This table holds calculated formation energies for 16 crystals of two elements. The calculations were done in UPET 0.3.1 at the PET-OMAD-S level. The mean atomic mass in the table is not a result of the calculations. It follows directly from the formula.

| crystal | structure | mean atomic mass (u) | formation energy (eV/atom) |
|---|---|---|---|
| Re2Pb | I4/mmm | 193 | 0.5992 |
| NaHg2 | cubic Laves | 141 | −0.2093 |
| BaI2 | Pnma | 130 | −1.9505 |
| CuW | P4/mmm | 124 | 0.3204 |
| PbS | NiAs type | 120 | −0.4965 |
| MgPb | R-3m | 116 | −0.0714 |
| Te3Se | Im-3m | 115 | 0.0207 |
| Sn3C | Pmn2_1 | 92 | 0.5612 |
| ScTe | rock salt | 86 | −1.1924 |
| TiSb | NiAs type | 85 | −0.5144 |
| CdP2 | I4_122 | 58 | −0.1090 |
| Al3Sn | I4/mmm | 50 | 0.1261 |
| LiSc | P4/mmm | 26 | 0.2594 |
| Si4C | R-3m | 25 | 0.2494 |
| Si5C2 | R3m | 23 | 0.5764 |
| LiCl | wurtzite | 21 | −1.8587 |

Of the crystals in the table, Re2Pb has the highest formation energy (0.5992 eV/atom) and BaI2 the lowest (−1.9505 eV/atom). For this set of crystals, the mean atomic mass and the formation energy appear to vary independently of each other.